Volume per atom and minimum direct gap of crystals that contain selenium: calculated values

For 12 crystals that contain selenium I computed the volume per atom and minimum direct gap with PBEsol+D3 in GPAW 26.7.0. The table gives the results. Unlike the other columns, the mean atomic mass follows directly from the formula.

| crystal | structure | volume per atom (Å³) | minimum direct gap (eV) | mean atomic mass (u) |
|---|---|---|---|---|
| BeSe | NiAs type | 14.2 | 2.5 | 44.0 |
| BeSe | zinc blende | 16.6 | 4.4 | 44.0 |
| BeSe | wurtzite | 16.7 | 4.0 | 44.0 |
| KAuSeO6 | P312 | 14.5 | 1.5 | 45.7 |
| Ga4SeS3 | P3m1 | 21.7 | 1.3 | 56.8 |
| Ga2SeS | P-6m2 | 22.4 | 1.0 | 62.6 |
| MgZn2Se3 | P3m1 | 22.9 | 1.5 | 65.3 |
| MgCdSe2 | I-42d | 26.2 | 1.6 | 73.7 |
| ZnCdSe2 | P3m1 | 24.3 | 0.7 | 83.9 |
| GaInSe2 | P-3m1 | 25.9 | 0.4 | 85.6 |
| InSe | P6_3/mmc | 28.1 | 0.4 | 96.9 |
| Cd3Te2Se | I-4m2 | 30.8 | 0.6 | 111.9 |

Most crystals with a higher mean atomic mass have a smaller minimum direct gap. This does not hold for MgCdSe2 and Ga4SeS3. With 73.7 u against 56.8 u, MgCdSe2 has the higher mean atomic mass, yet its minimum direct gap is larger: 1.6 eV against 1.3 eV. Split by whether they contain beryllium, the crystals give mean minimum direct gaps of 3.6 eV (the 3 that do) and 1.0 eV (the rest).